### Lattice parameter b and lattice parameter a for a set of crystals of space group P1 that contain tellurium

The table lists 9 crystals of space group P1 that contain tellurium with their lattice parameter b and lattice parameter a, all calculated with SevenNet-l3i5 in SevenNet 0.13.0.

\begin{tabular}{lrr}
\hline
crystal & b (Å) & a (Å) \\
\hline
Ge2BiSbTe5 & 7.7790 & 7.53 \\
Al3Ga5Te2Se2S4 & 7.1742 & 7.17 \\
AlGa3TeSeS2 & 7.1460 & 7.15 \\
Al3GaTeSeS2 & 7.1059 & 7.11 \\
AlAgTeS & 7.2013 & 6.98 \\
ZnCu2GeTe3Se & 5.9789 & 5.97 \\
Ga2CuAgTe2SeS & 6.0007 & 5.91 \\
ZnCu2GeTe2Se2 & 5.8736 & 5.88 \\
ZnCu2GeTeSe3 & 5.7718 & 5.77 \\
\hline
\end{tabular}

As a tendency, the crystals with the larger lattice parameters b are also those with the larger lattice parameters a, with some exceptions. This does not hold for AlAgTeS against AlGa3TeSeS2. With 7.2013 Å its lattice parameter b is larger than the 7.1460 Å of AlGa3TeSeS2, but its lattice parameter a is smaller: 6.98 Å compared with 7.15 Å.